For 13 crystals that contain gallium, the table gives the minimum direct gap, effective hole mass and volume per atom as calculated in VASP 6.6.1 at the r2SCAN level.

```
crystal	structure	minimum direct gap (eV)	hole mass (mₑ)	volume per atom (Å³)
Ga5InAs6	P3m1	0.45	0.127	23.69
AlGa3SbAs3	Cm	0.80	0.135	24.26
ZnGa4As4S	R3m	1.02	0.162	22.20
Ga2BP3	Imm2	1.44	0.245	17.04
AlGa3Ag4Se8	C2	1.01	0.306	24.78
Al2GaPN2	Cm	0.49	0.390	13.40
AlGaIn2N4	I-4	1.36	0.409	13.04
Mg2GaAgSe4	Pmn2_1	2.06	0.641	25.60
Sc4GaIn2N7	I4mm	0.73	0.761	11.60
Sc2AlGaO6	P-6m2	3.98	1.201	10.74
BaHfGa2O6	P4/mmm	2.96	1.209	11.27
AlGaTeS2	Pmm2	2.73	1.926	25.83
GaPbBO4	Pnma	3.73	2.941	12.29
```

Of all entries, Sc2AlGaO6 has the largest minimum direct gap (3.98 eV) and Ga5InAs6 the smallest minimum direct gap (0.45 eV). There is a tendency for the effective hole mass to be larger when the minimum direct gap is larger. Ga2BP3 and Sc4GaIn2N7 go against this tendency. Ga2BP3 has the larger minimum direct gap (1.44 eV against 0.73 eV), yet its effective hole mass is smaller: 0.245 mₑ against 0.761 mₑ. For the 3 entries that contain oxygen, the mean minimum direct gap comes to 3.56 eV. The other entries average 1.21 eV.